For 9 films with (11-20) faces, I calculated the band gap and electron affinity with HSE06, using the unnamed plane-wave code. The values are collected below. The geometries used here come from an earlier relaxation with r2SCAN.

<table>
<tr><th>crystal</th><th>crystal structure</th><th>film</th><th>band gap (eV)</th><th>electron affinity (eV)</th></tr>
<tr><td>MgMoN2(11-20)</td><td>P6_3/mmc</td><td>5.8 Å</td><td>0.45</td><td>3.09</td></tr>
<tr><td>LiNbO2(11-20)</td><td>P6_3/mmc</td><td>5.7 Å</td><td>0.67</td><td>2.38</td></tr>
<tr><td>GaInAs2(11-20)</td><td>R3m</td><td>6.2 Å</td><td>0.93</td><td>4.41</td></tr>
<tr><td>AlGa2In2Sb5(11-20)</td><td>R3m</td><td>9.0 Å</td><td>1.26</td><td>3.71</td></tr>
<tr><td>Sc2BiP(11-20)</td><td>P6_3/mmc</td><td>3.8 Å</td><td>1.40</td><td>4.44</td></tr>
<tr><td>ScInCu2O4(11-20)</td><td>P-3m1</td><td>4.9 Å</td><td>1.63</td><td>3.25</td></tr>
<tr><td>Zn3Hg2SeS4(11-20)</td><td>R3m</td><td>5.9 Å</td><td>2.65</td><td>3.85</td></tr>
<tr><td>Al3GaP2N2(11-20)</td><td>P3m1</td><td>3.5 Å</td><td>3.58</td><td>2.82</td></tr>
<tr><td>LaYO3(11-20)</td><td>P-3m1</td><td>7.5 Å</td><td>3.86</td><td>1.07</td></tr>
</table>

At the upper end of the electron affinity values is Sc2BiP(11-20) with 4.44 eV. At the lower end is LaYO3(11-20) with 1.07 eV. I see no clear relation between the electron affinity and the band gap in this table. Averaged over the 3 crystals that contain oxygen, the electron affinity is 2.23 eV. For the rest of the table the mean is 3.72 eV.